The following table contains distance to the site's neighbours, change in volume per atom and substitution energy for 10 manganese-doped crystals. The values were calculated with UPET 0.3.1 at the PET-OMat-S level.

| crystal | crystal structure | defect | mean distance to neighbours (Å) | change in volume (%) | substitution energy (eV) |
|---|---|---|---|---|---|
| LiFeP | P4/nmm | Mn-doped, cell of 24 atoms | 2.239 | 0.4 | 0.215 |
| TaWMo2N4 | P-6m2 | Mn-doped, cell of 32 atoms | 2.244 | -0.3 | 0.386 |
| NiRuSi4 | P4/mmm | Mn-doped, cell of 24 atoms | 2.358 | -1.6 | 0.673 |
| CoNiB2 | C2/m | Mn-doped, cell of 24 atoms | 2.114 | 0.1 | -0.577 |
| Al4CoNi3 | P4/mmm | Mn-doped, cell of 32 atoms | 2.475 | 0.3 | 0.745 |
| Mg2VBr6 | P-31m | Mn-doped, cell of 27 atoms | 2.690 | -0.1 | 1.998 |
| Ti3VAl2C2 | P3m1 | Mn-doped, cell of 32 atoms | 1.999 | -1.5 | 1.236 |
| CoSi2 | fluorite | Mn-doped, cell of 24 atoms | 2.348 | 1.0 | 1.286 |
| AlCu | R-3m | Mn-doped, cell of 32 atoms | 2.691 | 0.1 | 0.124 |
| AlTlS2 | P6_3/mmc | Mn-doped, cell of 32 atoms | 2.436 | -0.1 | 1.230 |

No systematic connection is found between the distance to the site's neighbours and the substitution energy of the crystals listed. When the 3 crystals that contain nickel are taken separately, their mean substitution energy is 0.280 eV, against 0.925 eV for all others. The energies listed are for neutral defects, the atoms being exchanged with the pure elements.